Results for crystals with the zinc-blende structure: bulk modulus and Debye temperature

Listed below are the bulk modulus and Debye temperature of 15 crystals with the zinc-blende structure, as calculated with PBE using Quantum ESPRESSO 7.5.

| crystal | bulk modulus (GPa) | elastic Debye temperature (K) |
|---|---|---|
| NbC | 206.36 | 460.35 |
| AlN | 192.50 | 919.68 |
| GeC | 164.88 | 714.26 |
| TiC | 164.72 | 459.50 |
| BP | 161.75 | 1063.31 |
| ZnO | 130.69 | 391.34 |
| CdO | 92.41 | 219.82 |
| MgS | 55.61 | 366.79 |
| CdS | 53.46 | 219.27 |
| CdSe | 44.86 | 180.95 |
| ZnTe | 44.17 | 218.37 |
| HgSe | 42.86 | 144.20 |
| CuI | 38.00 | 179.33 |
| InSb | 37.10 | 190.47 |
| CdTe | 35.47 | 157.33 |

The bulk moduli and Debye temperatures in the table are broadly correlated: crystals with a higher bulk modulus mostly show a higher Debye temperature. One deviation from the trend is found when NbC is compared with BP: with a higher bulk modulus (206.36 GPa against 161.75 GPa), NbC nevertheless has a Debye temperature that is lower (460.35 K against 1063.31 K).

Averaged over the 3 crystals that contain carbon, the bulk modulus is 178.65 GPa. For the other crystals, the average is 77.41 GPa. A monotonic decrease of the bulk modulus is found down the group in the series CdO 92.41 GPa, CdS 53.46 GPa, CdSe 44.86 GPa, CdTe 35.47 GPa. The bulk modulus is highest for NbC (206.36 GPa) and lowest for CdTe (35.47 GPa).